**Calculation of band gap and volume per atom for crystals that contain indium**

Calculations were carried out with VASP at the r2SCAN level for 14 crystals that contain indium. The band gap and volume per atom obtained are listed below. The mean atomic mass was determined from the formula of each crystal, not from the calculations.

```
crystal           structure  band gap (eV)  mean atomic mass (u)  volume per atom (Å³)
InCuO2             P6_3/mmc          0.660                    53                  13.8
Y3InN4                 Cmmm          1.314                    55                  14.2
LaInO3     cubic perovskite          2.419                    60                  14.2
Hf2InAgO6             I-42m          1.459                    68                  12.6
In2Ni          antifluorite          0.000                    96                  19.6
InCuSn                 I4mm          0.000                    99                  20.8
HfInFeCo              F-43m          0.000                   102                  14.7
In2Se                 Pn-3m          0.000                   103                  51.4
In2SbAs              Pmn2_1          0.000                   107                  31.8
InAuSn                   Cm          0.000                   144                  24.5
InAu2Sb3               P3m1          0.000                   146                  29.9
InAu                 P4/nmm          0.000                   156                  22.1
InPt5P               P4/mmm          0.000                   160                  15.8
InAu3Pd                P3m1          0.000                   162                  19.8
```

- Among the crystals listed, the volume per atom is largest for In2Se, at 51.4 Å³, and smallest for Hf2InAgO6, at 12.6 Å³.
- Crystals with a larger band gap tend to have a smaller volume per atom.
- Not every pair fits. For LaInO3 the band gap is 2.419 eV and the volume per atom is 14.2 Å³. For InCuO2 they are 0.660 eV and 13.8 Å³. The volume per atom of LaInO3 is larger, although its band gap is larger.
- When the crystals are divided according to whether they contain oxygen, mean volumes per atom of 13.5 Å³ (for the 3 that do) and 24.1 Å³ (for the others) are found.